Overview of the volume per atom, density, bulk modulus and Young's modulus of crystals of space group Pm that contain phosphorus

This table gives the volume per atom, density, bulk modulus and Young's modulus of 16 crystals of space group Pm that contain phosphorus. All values were calculated with PET-OMat-S using UPET 0.3.1.

```json
[
  {"crystal": "ScCo3Rh3P4", "volume per atom (Å³)": 12.837, "density (g/cm³)": 7.70, "bulk modulus (GPa)": 198.5, "Young's modulus (GPa)": 151.87},
  {"crystal": "Ta2WMoP4", "volume per atom (Å³)": 15.465, "density (g/cm³)": 10.28, "bulk modulus (GPa)": 176.3, "Young's modulus (GPa)": 228.46},
  {"crystal": "Mn3WAs2P2", "volume per atom (Å³)": 14.006, "density (g/cm³)": 8.31, "bulk modulus (GPa)": 125.0, "Young's modulus (GPa)": 213.16},
  {"crystal": "AlGa2BP2N2", "volume per atom (Å³)": 13.808, "density (g/cm³)": 4.02, "bulk modulus (GPa)": 123.1, "Young's modulus (GPa)": 197.74},
  {"crystal": "Th3YP8", "volume per atom (Å³)": 21.131, "density (g/cm³)": 6.76, "bulk modulus (GPa)": 93.8, "Young's modulus (GPa)": 140.53},
  {"crystal": "Al4GaInB2P8", "volume per atom (Å³)": 18.866, "density (g/cm³)": 3.09, "bulk modulus (GPa)": 88.6, "Young's modulus (GPa)": 130.77},
  {"crystal": "AlGa2InAsP3", "volume per atom (Å³)": 22.900, "density (g/cm³)": 4.07, "bulk modulus (GPa)": 67.9, "Young's modulus (GPa)": 98.15},
  {"crystal": "Li6VPO8", "volume per atom (Å³)": 10.419, "density (g/cm³)": 2.51, "bulk modulus (GPa)": 66.1, "Young's modulus (GPa)": 99.41},
  {"crystal": "AlGaIn4P6", "volume per atom (Å³)": 24.436, "density (g/cm³)": 4.20, "bulk modulus (GPa)": 64.5, "Young's modulus (GPa)": 89.27},
  {"crystal": "In2B2AsP3", "volume per atom (Å³)": 18.600, "density (g/cm³)": 4.68, "bulk modulus (GPa)": 63.2, "Young's modulus (GPa)": 70.69},
  {"crystal": "AlGa3SbAs2P", "volume per atom (Å³)": 24.394, "density (g/cm³)": 4.58, "bulk modulus (GPa)": 59.7, "Young's modulus (GPa)": 93.89},
  {"crystal": "Al4Ga2Sb3P3", "volume per atom (Å³)": 25.220, "density (g/cm³)": 3.87, "bulk modulus (GPa)": 58.2, "Young's modulus (GPa)": 84.20},
  {"crystal": "AlIn3As2P2", "volume per atom (Å³)": 26.293, "density (g/cm³)": 4.60, "bulk modulus (GPa)": 57.5, "Young's modulus (GPa)": 78.61},
  {"crystal": "Ga5InSb3P3", "volume per atom (Å³)": 26.106, "density (g/cm³)": 4.89, "bulk modulus (GPa)": 54.0, "Young's modulus (GPa)": 83.77},
  {"crystal": "GaIn2SbAsP", "volume per atom (Å³)": 28.757, "density (g/cm³)": 5.07, "bulk modulus (GPa)": 47.2, "Young's modulus (GPa)": 59.43},
  {"crystal": "Al3In5Sb6P2", "volume per atom (Å³)": 31.209, "density (g/cm³)": 4.81, "bulk modulus (GPa)": 44.8, "Young's modulus (GPa)": 60.41}
]
```

Al3In5Sb6P2 has the largest volume per atom in the table, at 31.209 Å³, while the smallest volume per atom, 10.419 Å³, belongs to Li6VPO8. The volume per atom and the bulk modulus mostly move in opposite directions in this table: a larger volume per atom usually goes with a lower bulk modulus. This does not hold for Ta2WMoP4 and Li6VPO8. Although the volume per atom of Ta2WMoP4 is larger (15.465 Å³ compared with 10.419 Å³), its bulk modulus of 176.3 GPa is higher than the 66.1 GPa of Li6VPO8. The 5 crystals that contain antimony have a mean volume per atom of 27.137 Å³, compared with 18.069 Å³ for the others.